## Calculated work function and density of states near the Fermi level of films with (111) faces

Below are 14 films with (111) faces. Their work function and density of states near the Fermi level were calculated with PBE. The program was GPAW. These calculations start from structures relaxed with PBEsol.

<table>
<tr><th>crystal</th><th>crystal structure</th><th>film</th><th>work function (eV)</th><th>DOS within 0.2 eV of the Fermi level (states/eV per atom)</th></tr>
<tr><td>Pt(111)</td><td>fcc</td><td>15.9 Å</td><td>5.64</td><td>1.868</td></tr>
<tr><td>Au(111)</td><td>bcc</td><td>5.6 Å</td><td>5.22</td><td>0.223</td></tr>
<tr><td>ZnPt3(111)</td><td>–</td><td>9 Å, Zn at the surface</td><td>5.22</td><td>0.970</td></tr>
<tr><td>Co(111)</td><td>fcc</td><td>12.0 Å</td><td>5.06</td><td>0.912</td></tr>
<tr><td>CoSi2(111)</td><td>fluorite</td><td>12.3 Å</td><td>5.00</td><td>0.518</td></tr>
<tr><td>Rh2P(111)</td><td>antifluorite</td><td>9.5 Å</td><td>4.55</td><td>0.440</td></tr>
<tr><td>NiSi2(111)</td><td>fluorite</td><td>9.3 Å</td><td>4.50</td><td>0.336</td></tr>
<tr><td>Ag(111)</td><td>fcc</td><td>21.1 Å</td><td>4.44</td><td>0.285</td></tr>
<tr><td>W(111)</td><td>bcc</td><td>5.5 Å</td><td>4.19</td><td>0.850</td></tr>
<tr><td>MgZr3(111)</td><td>Cu3Au type</td><td>7.7 Å</td><td>4.05</td><td>1.635</td></tr>
<tr><td>Mo(111)</td><td>bcc</td><td>5.4 Å</td><td>4.00</td><td>1.277</td></tr>
<tr><td>Fe(111)</td><td>bcc</td><td>8.1 Å</td><td>3.95</td><td>1.239</td></tr>
<tr><td>TiZn3(111)</td><td>Cu3Au type</td><td>11.1 Å</td><td>3.88</td><td>0.803</td></tr>
<tr><td>Mg4Ge3Sn2(111)</td><td>–</td><td>11 Å, Sn at the surface</td><td>3.81</td><td>0.203</td></tr>
</table>

Compare the density of states near the Fermi level with the work function. No clear pattern appears. No crystal in the table has a work function above that of Pt(111), which is 5.64 eV. No crystal has one below that of Mg4Ge3Sn2(111), which is 3.81 eV.